**Calculated elastic constant C11 and volume per atom in crystals of four elements**

Each row holds one of 7 crystals of four elements. The columns give elastic constant C11 and volume per atom. The values come from calculations with PET-MAD-S 1.6+D3(BJ) in UPET.

| crystal | C11 (GPa) | volume per atom (Å³) |
|---|---|---|
| BaZnAsF (P4/nmm) | 111.18 | 21.068 |
| Ga4TeSeS2 (P3m1) | 97.50 | 24.162 |
| Al4TeSeS2 (P3m1) | 96.79 | 24.567 |
| GaIn3Se3S (P3m1) | 77.27 | 27.280 |
| GaInTeSe (P3m1) | 71.06 | 29.771 |
| In4TeSeS2 (P3m1) | 67.24 | 28.961 |
| ZnSiPbSe4 (I-4) | 49.60 | 28.484 |

The elastic constant C11 ranges from 49.60 GPa for ZnSiPbSe4 to 111.18 GPa for BaZnAsF. The elastic constant C11 and the volume per atom tend to move in opposite directions in this table. The tendency fails for GaInTeSe and ZnSiPbSe4. The elastic constant C11 is 71.06 GPa for GaInTeSe and 49.60 GPa for ZnSiPbSe4. The volume per atom is 29.771 Å³ for GaInTeSe and 28.484 Å³ for ZnSiPbSe4, so that of GaInTeSe is larger. Along Al4TeSeS2 96.79 GPa, Ga4TeSeS2 97.50 GPa, In4TeSeS2 67.24 GPa, one element moves down its group. The elastic constant C11 goes up at some steps and down at others.

Whether these crystals can all be made is not shown by such calculations. Some are purely hypothetical.